We calculated the Young's modulus and density of 8 crystals that contain gallium with GFN1-xTB, using tblite, and collected the results in this table.

```
crystal      structure  Young's modulus (GPa)  density (g/cm³)
Al2GaP3           Imm2                   93.4             2.76
Al4GaInP6           Cm                   88.1             2.97
Al2Ga4SbP5          Pm                   90.3             3.70
Al2GaAs3        Cmc2_1                   76.2             4.30
AlGa7As6P2          Cm                   73.7             4.57
AlGa2BAs4           Pm                   92.7             4.87
AlGa3SbAs3         R3m                   62.1             4.92
AlGa8InAs10        P-4                   67.5             5.03
```

On the whole, a higher Young's modulus goes along with a lower density in this table. Compare AlGa2BAs4 with Al4GaInP6. Although the Young's modulus of AlGa2BAs4 is higher (92.7 GPa against 88.1 GPa), its density is higher, at 4.87 g/cm³ against 2.97 g/cm³. Al2GaP3 and AlGa2BAs4 nearly match in Young's modulus (93.4 GPa and 92.7 GPa), while their values of density, 2.76 g/cm³ and 4.87 g/cm³, are clearly apart. The 5 crystals that contain arsenic have a mean Young's modulus of 74.4 GPa, the others one of 90.6 GPa. Among these, Al2GaP3 has the highest Young's modulus (93.4 GPa) and AlGa3SbAs3 has the lowest Young's modulus (62.1 GPa).